The table lists the calculated mean nearest-neighbour distance and effective hole mass of 12 sheets that contain selenium, obtained with optB88-vdW in CP2K.

```
crystal            form  mean nearest-neighbour distance (Å)  hole mass (mₑ)
PbSe       single layer                                 2.84             0.1
Sn3Se4S2   single layer                                 2.69             0.4
HfSe2          2 layers                                 2.68             0.2
Hf3Se5S        2 layers                                 2.63             0.2
ZrSeS      single layer                                 2.62             0.2
PtSnSe4    single layer                                 2.59             0.5
HfSeS          2 layers                                 2.59             0.2
WMoSe4     single layer                                 2.57             0.6
WSe2       single layer                                 2.56             0.4
HfPtSe2S2  single layer                                 2.49             0.3
W2Se3S     single layer                                 2.49             0.5
Al2SeS         3 layers                                 2.40             4.7
```

PbSe has the largest mean nearest-neighbour distance in the table, at 2.84 Å, and Al2SeS the smallest, at 2.40 Å. Effective hole mass and mean nearest-neighbour distance tend to move in opposite directions, a larger effective hole mass mostly going with a smaller mean nearest-neighbour distance. Although the effective hole mass of Sn3Se4S2 is larger than that of HfSeS (0.4 mₑ against 0.2 mₑ), its mean nearest-neighbour distance is larger (2.69 Å against 2.59 Å). PtSnSe4 and HfPtSe2S2 also depart from the tendency: PtSnSe4 has the larger effective hole mass (0.5 mₑ against 0.3 mₑ), yet its mean nearest-neighbour distance is larger (2.59 Å against 2.49 Å).